### Calculated values of effective electron mass and band gap across crystals of four elements

For 10 crystals of four elements, the effective electron mass and band gap were calculated with PBEsol using GPAW, and the results are collected in the table below. Structural relaxation was carried out separately, using LDA, before the properties were calculated.

\begin{tabular}{lrrr}
\hline
crystal & structure & electron mass (mₑ) & band gap (eV) \\
\hline
ZnCd3Te2Se2 & Cmm2 & 0.06 & 0.551 \\
Al3In3As5P & P3m1 & 0.06 & 0.623 \\
Lu2ScGaS6 & P-6m2 & 0.35 & 0.682 \\
Al3GaSbAs3 & Cm & 0.29 & 0.850 \\
YScInN3 & Imm2 & 0.38 & 1.126 \\
ScInCu2O4 & C2/m & 0.51 & 1.231 \\
RbKH4N2 & Pm & 0.40 & 2.251 \\
La2SnPbO6 & R3 & 1.71 & 2.558 \\
LuAl2GaO6 & R3 & 0.37 & 4.384 \\
YScAl2O6 & R3 & 0.75 & 4.541 \\
\hline
\end{tabular}

The largest band gap in the table belongs to YScAl2O6, at 4.541 eV, and the smallest to ZnCd3Te2Se2, at 0.551 eV. As a rule, though not in every case, the effective electron mass is larger where the band gap is larger. LuAl2GaO6 and ScInCu2O4 go against this tendency. LuAl2GaO6 has the larger band gap (4.384 eV against 1.231 eV), yet its effective electron mass is smaller (0.37 mₑ against 0.51 mₑ). Measured band gaps are usually larger than those obtained with PBEsol. These results say nothing about whether every crystal listed can actually be made. Some are known only as calculated structures.